**A survey of volume per atom, formation energy and density in crystals that contain yttrium**

The table below lists the calculated volume per atom, formation energy and density of 15 crystals that contain yttrium, obtained with PET-OMAD-S in UPET 0.3.1.

| crystal | structure | volume per atom (Å³) | formation energy (eV/atom) | density (g/cm³) |
|---|---|---|---|---|
| YGa4N5 | Immm | 10.523 | −0.43 | 6.91 |
| YIn2N3 | P-3m1 | 13.122 | −0.53 | 7.60 |
| Y2GaSn2Sb | Amm2 | 24.644 | −0.63 | 6.81 |
| Y2Ga3InN6 | P31m | 14.190 | −0.71 | 5.71 |
| Y3AlGaIn3N8 | Cm | 12.302 | −0.75 | 6.92 |
| YZnPt | I4mm | 18.606 | −0.76 | 10.39 |
| LiYZnP2 | Pmmm | 16.216 | −0.78 | 4.57 |
| Y2InP3 | P-6m2 | 21.993 | −0.94 | 4.85 |
| YAl3N4 | Pm-3m | 10.284 | −1.08 | 4.56 |
| YSc2BN4 | I4/mmm | 11.268 | −1.10 | 4.53 |
| Y6AlGaN8 | C2/m | 12.887 | −1.50 | 5.98 |
| Y9Sc2InN12 | C2/m | 13.606 | −1.72 | 5.96 |
| Y2Sc2AlN5 | R3m | 11.800 | −1.75 | 5.13 |
| YSc4N5 | I4/m | 11.803 | −2.02 | 4.77 |
| CsRbNaYCl6 | F-43m | 29.945 | −2.17 | 3.01 |

We find no consistent pattern linking the volume per atom to the density in this table. To get the density of a crystal, divide its mean atomic mass by its volume per atom. If the mass is in u and the volume in Å³, multiplying by 1.6605 gives g/cm³.